Films with (110) faces: surface energy, work function and mean nearest-neighbour distance

Here we look at 14 films with (110) faces. Their surface energy, work function and mean nearest-neighbour distance were calculated in Quantum ESPRESSO with LDA, and the table below shows the results.

| crystal | crystal structure | film | surface energy (J/m²) | work function (eV) | mean nearest-neighbour distance (Å) |
|---|---|---|---|---|---|
| LaSe(110) | rock salt | 12.7 Å | 1.09 | 2.677 | 2.9400 |
| HfC(110) | rock salt | 4.9 Å | 4.18 | 3.950 | 2.2318 |
| NbP(110) | I4_1md | 8.2 Å | 2.64 | 4.216 | 2.4480 |
| ZrHfC2(110) | P4/mmm | 9.2 Å | 2.06 | 4.290 | 2.2551 |
| ScSb(110) | rock salt | 10.2 Å | 1.31 | 4.467 | 2.8305 |
| AuSn4(110) | Ccce | 5.7 Å | 0.55 | 4.485 | 2.7365 |
| Al2Ru(110) | antifluorite | 6.1 Å | 1.71 | 4.674 | 2.4489 |
| Cu(110) | fcc | 8.7 Å | 2.11 | 4.726 | 2.4312 |
| Ag(110) | fcc | 4.2 Å | 1.39 | 4.759 | 2.7355 |
| HgPd(110) | P4/mmm | 8.5 Å | 1.22 | 4.846 | 2.7581 |
| VAlFeCo(110) | F-43m | 4.0 Å | 2.64 | 4.867 | 2.2422 |
| Mo(110) | bcc | 19.8 Å | 3.36 | 4.868 | 2.6586 |
| MnFe2Si(110) | Heusler | 7.7 Å | 2.86 | 5.139 | 2.3162 |
| Fe2CoCu(110) | Pmmm | 4.0 Å | 2.57 | 5.245 | 2.3312 |

On the whole, the mean nearest-neighbour distance falls as the surface energy rises: where the surface energy is higher, the mean nearest-neighbour distance is usually smaller. Contrary to this tendency, Mo(110) has a higher surface energy than ZrHfC2(110) (3.36 J/m² against 2.06 J/m²), while its mean nearest-neighbour distance is larger (2.6586 Å against 2.2551 Å). The surface energy ranges from 0.55 J/m² for AuSn4(110) up to 4.18 J/m² for HfC(110).